### Computed mean nearest-neighbour distance, minimum optical phonon frequency, maximum zone-centre phonon frequency without LO shift and band gap, crystals that contain boron

Here we list 10 crystals that contain boron together with their mean nearest-neighbour distance, minimum optical phonon frequency, maximum zone-centre phonon frequency without LO shift and band gap. The values are results of rev-vdW-DF2 calculations that we run in VASP.

\begin{tabular}{lrrrr}
\hline
crystal & mean nearest-neighbour distance (Å) & min. optical phonon at Γ (cm⁻¹) & max. phonon at Γ, no LO shift (cm⁻¹) & band gap (eV) \\
\hline
BTe (P-3m1) & 1.99 & 90.9 & 990 & 1.44 \\
B2CO (P3m1) & 1.57 & 276.4 & 1340 & 1.42 \\
ScBN2 (P-3m1) & 1.84 & -65.9 & 901 & 0.00 \\
BSb (P6\_3/mmc) & 2.16 & -132.6 & 703 & 0.00 \\
BS (P-3m1) & 1.83 & 202.0 & 1030 & 2.02 \\
HfB2 (P6/mmm) & 2.04 & 441.5 & 805 & 0.00 \\
InBPN (P3m1) & 2.08 & -63.0 & 980 & 0.00 \\
ScB2N3 (P6\_3/mcm) & 1.55 & -187.9 & 1187 & 0.76 \\
B2PN (Amm2) & 1.56 & 121.9 & 1235 & 0.27 \\
BSb (P3m1) & 2.26 & 12.8 & 562 & 0.00 \\
\hline
\end{tabular}

Crystals with a higher maximum zone-centre phonon frequency without LO shift mostly have a larger band gap as well. One departure is seen for B2PN, whose maximum zone-centre phonon frequency without LO shift of 1235 cm⁻¹ is higher than the 990 cm⁻¹ of BTe, while its band gap of 0.27 eV is smaller than the 1.44 eV of BTe. The table reports imaginary phonon frequencies with a minus sign, so a negative entry tells us that this form of the structure is not stable.